These are my PBEsol results from the unnamed code for 7 point defects in crystals that contain boron, listing the maximum atomic spin moment, gap between filled and empty levels and substitution energy of each.

```
crystal      crystal structure                            defect  max. spin moment of an atom (μB)  gap between filled and empty levels (eV)  substitution energy (eV)
CuBC4N4                  P-43m        Co-doped, cell of 40 atoms                             1.715                                      0.00                      0.89
Sr2MgB2S6                 C2/m         N-doped, cell of 33 atoms                             0.315                                      0.45                      1.52
KZn2BBr2O3                 R32        As-doped, cell of 36 atoms                             0.221                                      0.45                      5.81
BN                           –  C-doped, sheet, cell of 32 atoms                             0.209                                      0.56                      4.53
BaGeB2O6                   R-3        Al-doped, cell of 70 atoms                             0.070                                      0.08                     -1.54
Ca3LiMgB3N6               R-3m         O-doped, cell of 28 atoms                             0.059                                      0.00                     -1.52
BAs                          –  C-doped, sheet, cell of 32 atoms                             0.015                                      0.00                      0.68
```

The gap between filled and empty levels and the substitution energy follow each other fairly well: a larger gap between filled and empty levels mostly means a higher substitution energy, with some exceptions. I'd point to Al-doped BaGeB2O6 and Co-doped CuBC4N4 as one exception. The gap between filled and empty levels is 0.08 eV for Al-doped BaGeB2O6 and 0.00 eV for Co-doped CuBC4N4, while the substitution energy is -1.54 eV for Al-doped BaGeB2O6 and 0.89 eV for Co-doped CuBC4N4, so the substitution energy of Al-doped BaGeB2O6 is lower despite its larger gap between filled and empty levels. I treated the defects as neutral and took the pure elements as the reference for exchanged atoms.